Here we list mean nearest-neighbour distance and density of states near the Fermi level for 10 films with (001) faces. The calculations used PBE and were run in Quantum ESPRESSO 7.5.

```
crystal	crystal structure	film	mean nearest-neighbour distance (Å)	DOS within 0.2 eV of the Fermi level (states/eV per atom)
VB(001)	Cmcm	10.4 Å	1.979	0.48
TiSi(001)	Pnma	7.5 Å	2.461	1.06
ScP(001)	rock salt	10.6 Å	2.617	0.12
InTe(001)	rock salt	12.6 Å	3.079	0.43
Nb3Mo4(001)	C2/m	21.3 Å	2.725	0.73
In(001)	bcc	17.2 Å	3.266	0.49
Cu2Ru3(001)	–	10 Å, Cu at the surface	2.627	1.37
Au(001)	fcc	12.5 Å	2.924	0.33
Ge(001)	Pm-3m	10.8 Å	2.611	0.49
HfN(001)	rock salt	11.3 Å	2.233	0.32
```

The mean nearest-neighbour distance does not follow the density of states near the Fermi level in any clear way in these data.